**Log entry: minimum direct gap and minimum optical phonon frequency of crystals of space group P6_3/mmc**

The table holds 13 crystals of space group P6_3/mmc with their minimum direct gap and minimum optical phonon frequency, all calculated with r2SCAN using the unnamed plane-wave code.

```
crystal  minimum direct gap (eV)  min. optical phonon at Γ (cm⁻¹)
AlInO3                      3.35                             96.5
MgO                         4.09                            297.7
ScN                         1.55                            261.6
KTaO2                       1.53                             54.3
GaCuO2                      2.19                             52.9
YN                          1.37                            161.6
LiTaS2                      0.93                           -174.3
Ga2O3                       2.85                             94.8
CoAgO2                      1.31                             38.7
LiNbO2                      1.84                             71.3
Rb3As                       0.34                             35.9
BaO                         2.53                             78.3
Na3Sb                       0.98                             47.5
```

As a rough rule, a larger minimum direct gap comes with a higher minimum optical phonon frequency in these crystals. One exception is GaCuO2: its minimum direct gap is larger than that of YN (2.19 eV against 1.37 eV), yet its minimum optical phonon frequency is lower (52.9 cm⁻¹ against 161.6 cm⁻¹).

I get the smallest minimum direct gap for Rb3As (0.34 eV) and the largest minimum direct gap for MgO (4.09 eV). Averaged over the 8 crystals that contain oxygen, the minimum direct gap is 2.46 eV. For the rest it is 1.03 eV. Similar minimum direct gap, different minimum optical phonon frequency: ScN has 1.55 eV and 261.6 cm⁻¹, KTaO2 has 1.53 eV and 54.3 cm⁻¹. In the phonon table below, a negative frequency stands for an imaginary one. I read any such entry as a sign that the structure is not stable in this form.